# Crystals that contain lithium: mean nearest-neighbour distance and density

9 crystals that contain lithium, mean nearest-neighbour distance and density. All values calculated with MACE-MPA-0 in MACE.

| crystal | mean nearest-neighbour distance (Å) | density (g/cm³) |
|---|---|---|
| LiFeF4 (I4_1/amd) | 1.8779 | 3.32 |
| SrLi2SiO4 (P3_121) | 1.8514 | 3.42 |
| LiInO (C2/m) | 2.0008 | 4.45 |
| LiInTe2 (I-42d) | 2.7710 | 4.68 |
| LiInNi2F8 (I422) | 2.0183 | 4.76 |
| Li2AgSb (F-43m) | 2.8664 | 5.58 |
| Li2BiSbO6 (R3) | 2.0526 | 5.92 |
| LiHf2AlO6 (P4/mmm) | 2.1865 | 6.01 |
| LiPb (CsCl type) | 3.0963 | 7.78 |

In most cases, the higher the density, the larger the mean nearest-neighbour distance. Against the tendency: density 5.92 g/cm³ for Li2BiSbO6 and 4.68 g/cm³ for LiInTe2, mean nearest-neighbour distance 2.0526 Å and 2.7710 Å. The mean nearest-neighbour distance of Li2BiSbO6 is thus smaller despite its higher density.

The same departure occurs for LiHf2AlO6 relative to Li2AgSb: with density at 6.01 g/cm³ against 5.58 g/cm³, the mean nearest-neighbour distance of LiHf2AlO6 is smaller, at 2.1865 Å against 2.8664 Å. The highest density belongs to LiPb, at 7.78 g/cm³. The lowest belongs to LiFeF4, at 3.32 g/cm³. Similar density, different mean nearest-neighbour distance: LiInTe2 (4.68 g/cm³, 2.7710 Å) and LiInNi2F8 (4.76 g/cm³, 2.0183 Å).